Results for crystals that contain zirconium: c-axis phonon-limited resistivity at 300 K, elastic constant C12 and minimum optical phonon frequency

Below are 10 crystals that contain zirconium with their c-axis phonon-limited resistivity at 300 K, elastic constant C12 and minimum optical phonon frequency, each calculated with PBEsol using the unnamed code.

| crystal | structure | c-axis phonon-limited resistivity at 300 K (μΩ cm) | C12 (GPa) | min. optical phonon at Γ (cm⁻¹) |
|---|---|---|---|---|
| ZrTa3Al2C2 | P3m1 | 62.3 | 106.4 | 65.08 |
| ZrHfSiGe | P4/mmm | 35.7 | 144.3 | 85.99 |
| ZrAlWC | P6_3mc | 103.9 | 85.5 | 65.19 |
| ZrHf3N4 | P4/mmm | 12.7 | 235.0 | 106.68 |
| ZrNbN | P3m1 | 25.7 | 133.7 | 140.77 |
| Zr2Ta2CN | P3m1 | 104.0 | 128.9 | 57.81 |
| ZrVC | R3m | 29.5 | 110.2 | 223.21 |
| ZrCu2Si2 | I4/mmm | 25.5 | 106.4 | 151.92 |
| Zr2HfNbN4 | I-4m2 | 27.1 | 115.1 | 144.65 |
| Li5Zr2 | R-3m | 75.0 | 15.6 | 86.54 |

The table places Zr2Ta2CN at the top in c-axis phonon-limited resistivity at 300 K with 104.0 μΩ cm and ZrHf3N4 at the bottom with 12.7 μΩ cm. The c-axis phonon-limited resistivity at 300 K and the minimum optical phonon frequency mostly run in opposite directions: a higher c-axis phonon-limited resistivity at 300 K usually comes with a lower minimum optical phonon frequency. Compared with ZrHf3N4, ZrVC has a higher c-axis phonon-limited resistivity at 300 K (29.5 μΩ cm against 12.7 μΩ cm) and still a minimum optical phonon frequency that is higher (223.21 cm⁻¹ against 106.68 cm⁻¹).